Each row is one of 14 crystals of three elements. The Young's modulus and bulk modulus come from calculations with PBEsol. The program was VASP.

```
crystal    structure  Young's modulus (GPa)  bulk modulus (GPa)
CaMgTe2         P3m1                     13                30.2
Na3NbS4        P-43m                      8                 8.8
CsCdSb        P4/nmm                     26                19.3
NiCu2Ag       P4/mmm                    147               164.0
Zn5Te4Se         R3m                     64                52.7
SiCN2         Pmn2_1                    342               203.4
HfTaC2        P4/nmm                    532               299.1
Al4SbAs3        Amm2                     91                66.1
Cs5Sr2Sb3     I4/mmm                     22                15.5
ZnCd2S3         P3m1                     56                65.2
LiLa2Rh2      P4/mbm                     43                68.0
AlGaSe3          R-3                     71                76.3
Nb2WMo          Cmmm                    238               241.9
Si5GeSn2        Cmm2                    112                72.9
```

The Young's modulus ranges from 8 GPa for Na3NbS4 to 532 GPa for HfTaC2. Crystals with a higher bulk modulus tend to have a higher Young's modulus as well. The rule is not strict. Compare LiLa2Rh2 and Zn5Te4Se. LiLa2Rh2 has the higher bulk modulus, 68.0 GPa against 52.7 GPa. But its Young's modulus, 43 GPa, is lower than the 64 GPa of Zn5Te4Se.